Below are maximum atomic orbital moment, maximum atomic spin moment and density of states near the Fermi level for 9 crystals of three elements. These are calculated values, obtained with PBEsol+SOC in VASP 6.6.1. Before these calculations, all structures had been relaxed with r2SCAN. The mean atomic mass needs no calculation. It is fixed by the formula.

| crystal | max. orbital moment of an atom (μB) | mean atomic mass (u) | max. spin moment of an atom (μB) | DOS within 0.2 eV of the Fermi level (states/eV per atom) |
|---|---|---|---|---|
| BaCoF6 (R-3m) | 0.23 | 38.78 | 0.764 | 0.8 |
| Fe2NiSn (F-43m) | 0.07 | 72.27 | 2.725 | 0.8 |
| TaAlCo2 (Heusler) | 0.06 | 81.45 | 0.971 | 0.5 |
| VCdO3 (I4/mcm) | 0.00 | 42.27 | 0.206 | 0.4 |
| TiVO4 (I-4m2) | 0.05 | 27.13 | 0.933 | 0.5 |
| Fe2PtSn (F-43m) | 0.06 | 106.37 | 2.878 | 0.6 |
| CaCoF6 (R-3m) | 0.20 | 26.62 | 0.725 | 0.7 |
| BaNi3O4 (Cmmm) | 0.08 | 47.18 | 0.963 | 0.6 |
| HfTiCl6 (Fm-3m) | 0.07 | 54.88 | 1.411 | 0.6 |

Fe2PtSn and VCdO3 mark the two ends of the maximum atomic spin moment range. The value is 2.878 μB for Fe2PtSn and 0.206 μB for VCdO3. A higher mean atomic mass tends to go with a larger maximum atomic spin moment. This is a tendency, not a strict rule. Compare VCdO3 with TiVO4. The mean atomic mass is 42.27 u for VCdO3 and 27.13 u for TiVO4. The maximum atomic spin moment is 0.206 μB for VCdO3 and 0.933 μB for TiVO4, so VCdO3 has the smaller maximum atomic spin moment despite its higher mean atomic mass.